## Table of crystals of four elements with minimum direct gap and mean nearest-neighbour distance

Here are 9 crystals of four elements with their minimum direct gap and mean nearest-neighbour distance. These values come from PBE calculations run in the unnamed code. The mean atomic mass is listed for reference. It is fixed by the composition, not computed.

| crystal | structure | mean atomic mass (u) | minimum direct gap (eV) | mean nearest-neighbour distance (Å) |
|---|---|---|---|---|
| Pb6Te2SeS3 | P2/m | 139.5 | 0.274 | 3.074 |
| KAgPdBr4 | Pmmm | 81.9 | 0.976 | 2.702 |
| AlGa2InSe6 | Cm | 75.5 | 0.471 | 2.467 |
| Al3GaInAs5 | R3m | 64.0 | 0.334 | 2.495 |
| Ba2SrZr3O9 | Pmm2 | 52.0 | 3.486 | 2.249 |
| La2YAlO6 | P4/mmm | 49.0 | 1.878 | 2.126 |
| KScTi2O6 | P4/mmm | 27.6 | 1.860 | 2.072 |
| RbPH2O4 | Fdd2 | 22.8 | 5.186 | 1.463 |
| Al2P3H3O9 | P6_3/m | 17.3 | 6.328 | 1.526 |

There is a general tendency for the mean nearest-neighbour distance to be larger when the mean atomic mass is higher, but it is a tendency, not a strict rule. AlGa2InSe6 and Al3GaInAs5 go against the trend. The mean atomic mass is higher for AlGa2InSe6 (75.5 u versus 64.0 u), but the mean nearest-neighbour distance of AlGa2InSe6 (2.467 Å) is smaller than that of Al3GaInAs5 (2.495 Å).